I calculated the defect formation energy and maximum shift of a host atom of 6 hydrogen interstitials in crystals that contain lead with r2SCAN, running the unnamed code, and set out the values in the table below.

```
crystal    crystal structure                            defect  defect formation energy (eV)  max. shift of a host atom (Å)
PbO2                    Pbcn  H interstitial, cell of 25 atoms                         -1.28                           0.21
SiGe2Pb                   Cm  H interstitial, cell of 33 atoms                          1.19                           0.53
Ba2ScPbO6              Fm-3m  H interstitial, cell of 41 atoms                         -2.02                           0.38
Si5Ge5Pb2               P3m1  H interstitial, cell of 37 atoms                          1.11                           0.46
CrPb2O5                 C2/m  H interstitial, cell of 33 atoms                          0.13                           0.33
CaMo2PbO8                I-4  H interstitial, cell of 25 atoms                          1.07                           0.54
```

The maximum shift of a host atom ranges from 0.21 Å for the H interstitial in PbO2 to 0.54 Å for the H interstitial in CaMo2PbO8. A larger maximum shift of a host atom goes, in most cases, with a higher defect formation energy. Consider the H interstitial in Ba2ScPbO6 and the H interstitial in PbO2. The maximum shift of a host atom is 0.38 Å for the H interstitial in Ba2ScPbO6 and 0.21 Å for the H interstitial in PbO2, so the H interstitial in Ba2ScPbO6 has the larger maximum shift of a host atom. Its defect formation energy, however, is lower: -2.02 eV, as against -1.28 eV.